Young's modulus and bulk modulus for crystals with the fluorite structure: calculated values

Listed below are 11 crystals with the fluorite structure with their Young's modulus and bulk modulus. All values were calculated with PBEsol in CP2K.

| crystal | Young's modulus (GPa) | bulk modulus (GPa) |
|---|---|---|
| BaF2 | 59.6 | 61 |
| CeO2 | 209.4 | 193 |
| HgF2 | 46.3 | 100 |
| CaCl2 | 38.3 | 42 |
| MgF2 | 96.8 | 112 |
| SrCl2 | 38.7 | 37 |
| AgSn2 | 16.5 | 61 |
| IrSn2 | 98.0 | 116 |
| PbCl2 | 32.8 | 41 |
| NiSi2 | 146.7 | 157 |
| RhSn2 | 76.6 | 100 |

Of all crystals listed, CeO2 has the highest bulk modulus, at 193 GPa, and SrCl2 the lowest, at 37 GPa. Where the Young's modulus is higher, the bulk modulus is mostly higher too.

Against this tendency, SrCl2 has a higher Young's modulus than AgSn2 (38.7 GPa against 16.5 GPa) and still a lower bulk modulus (37 GPa against 61 GPa). The 3 crystals that contain chlorine have a mean bulk modulus of 40 GPa, and the others one of 112 GPa.